Minimum direct gap, ionisation energy and electron affinity of films with (0001) faces

I run HSE06@PBE calculations in GPAW 26.7.0 for 9 films with (0001) faces, and the table shows the resulting minimum direct gap, ionisation energy and electron affinity. These values use structures that I first relax with r2SCAN.

| crystal | crystal structure | film | minimum direct gap (eV) | ionisation energy (eV) | electron affinity (eV) |
|---|---|---|---|---|---|
| BeF2(0001) | P3_121 | 10.6 Å | 9.4 | 11.54 | 2.12 |
| SiO2(0001) | P3_221 | 10.9 Å | 5.8 | 9.73 | 3.96 |
| GeO2(0001) | P3_221 | 9.5 Å | 5.5 | 9.55 | 4.06 |
| Ga2O3(0001) | R-3c | 6.7 Å | 4.8 | 8.20 | 3.47 |
| In2O3(0001) | R-3c | 7.4 Å | 3.0 | 7.63 | 4.67 |
| Si3N4(0001) | P6_3/m | 4.4 Å | 2.9 | 6.73 | 4.03 |
| La2O3(0001) | P-3m1 | 12.1 Å | 5.8 | 6.62 | 1.03 |
| C(0001) | P6_3/mmc | 8.3 Å, H-capped | 3.2 | 3.89 | 0.66 |
| Na3Sb(0001) | P6_3/mmc | 14.3 Å | 1.1 | 3.15 | 2.07 |

The minimum direct gap and the ionisation energy mostly go together. A larger minimum direct gap usually comes with a higher ionisation energy. La2O3(0001) and Ga2O3(0001) go against this: La2O3(0001) has the larger minimum direct gap (5.8 eV against 4.8 eV), yet its ionisation energy is lower, 6.62 eV against 8.20 eV. Of all the crystals here, BeF2(0001) comes out with the largest minimum direct gap (9.4 eV), while Na3Sb(0001) has the smallest (1.1 eV).